The volume per atom and lattice parameter b of crystals of space group Fmm2 that contain oxygen

Calculated with SevenNet-l3i5 in SevenNet, the volume per atom and lattice parameter b of 7 crystals of space group Fmm2 that contain oxygen are set out below.

```
crystal       volume per atom (Å³)    b (Å)
ZrSn3O8                      31.20  15.3232
ZrSi3O8                      21.01  13.0444
HfSi3O8                      20.71  13.0168
Si3SnO8                      20.31  13.0527
TiSi3O8                      19.65  12.9096
Sr2Ca2Al6O13                 15.92  12.8305
Si3CO8                       15.70  12.4767
```

The values of lattice parameter b span the interval between Si3CO8, with 12.4767 Å, and ZrSn3O8, with 15.3232 Å. On the whole, a larger lattice parameter b goes with a larger volume per atom. The tendency does not hold for Si3SnO8 and ZrSi3O8. Here the crystal with the larger lattice parameter b, Si3SnO8 (13.0527 Å against 13.0444 Å), has the smaller volume per atom (20.31 Å³ against 21.01 Å³). The lattice parameter b follows no single direction through the series TiSi3O8 12.9096 Å, ZrSi3O8 13.0444 Å, HfSi3O8 13.0168 Å.